The 15 crystals of space group P1 in the following table were each treated with MACE-MPA-0 in MACE 0.3.16, and the table shows the calculated mean nearest-neighbour distance and density.

```json
[
  {"crystal": "NaLi7B4O10", "mean nearest-neighbour distance (Å)": 1.6110, "density (g/cm³)": 2.1},
  {"crystal": "ZrTi2Si3O12", "mean nearest-neighbour distance (Å)": 1.6916, "density (g/cm³)": 2.6},
  {"crystal": "GeO2", "mean nearest-neighbour distance (Å)": 1.7630, "density (g/cm³)": 2.9},
  {"crystal": "AlInSO2", "mean nearest-neighbour distance (Å)": 1.9723, "density (g/cm³)": 4.1},
  {"crystal": "CaMgGe4O10", "mean nearest-neighbour distance (Å)": 1.8443, "density (g/cm³)": 4.7},
  {"crystal": "KNaLi6Pb2O8", "mean nearest-neighbour distance (Å)": 2.0534, "density (g/cm³)": 4.7},
  {"crystal": "GaInAsP", "mean nearest-neighbour distance (Å)": 2.4652, "density (g/cm³)": 4.8},
  {"crystal": "In2CuSe3Br", "mean nearest-neighbour distance (Å)": 2.4976, "density (g/cm³)": 5.0},
  {"crystal": "Y4Sc2AlInN8", "mean nearest-neighbour distance (Å)": 2.1830, "density (g/cm³)": 5.5},
  {"crystal": "ZrWO5", "mean nearest-neighbour distance (Å)": 1.9173, "density (g/cm³)": 5.6},
  {"crystal": "MgZn3Hg2Se6", "mean nearest-neighbour distance (Å)": 2.5336, "density (g/cm³)": 5.7},
  {"crystal": "Hg2GeSnSb3P", "mean nearest-neighbour distance (Å)": 2.5875, "density (g/cm³)": 6.5},
  {"crystal": "Zr3HfTe2S2O4", "mean nearest-neighbour distance (Å)": 2.2981, "density (g/cm³)": 6.9},
  {"crystal": "Hf2NbWO8", "mean nearest-neighbour distance (Å)": 2.0644, "density (g/cm³)": 9.0},
  {"crystal": "Ta4Nb2C2N", "mean nearest-neighbour distance (Å)": 2.1737, "density (g/cm³)": 12.6}
]
```

As the mean nearest-neighbour distance becomes larger, the density mostly becomes higher too, with some exceptions. The trend does not hold everywhere. Compare In2CuSe3Br and Hf2NbWO8, with a mean nearest-neighbour distance of 2.4976 Å and 2.0644 Å respectively. Although In2CuSe3Br has the larger mean nearest-neighbour distance, its density of 5.0 g/cm³ is lower than the 9.0 g/cm³ found for Hf2NbWO8. MgZn3Hg2Se6 likewise does not follow the trend when set against Ta4Nb2C2N. Its mean nearest-neighbour distance is larger (2.5336 Å versus 2.1737 Å), whereas its density is lower (5.7 g/cm³ versus 12.6 g/cm³). With a mean nearest-neighbour distance of 2.0534 Å, KNaLi6Pb2O8 is very close to Hf2NbWO8 (2.0644 Å), but the density differs markedly between the two (4.7 g/cm³ against 9.0 g/cm³). Ta4Nb2C2N has the highest density in the table, at 12.6 g/cm³, whereas the lowest density belongs to NaLi7B4O10, at 2.1 g/cm³.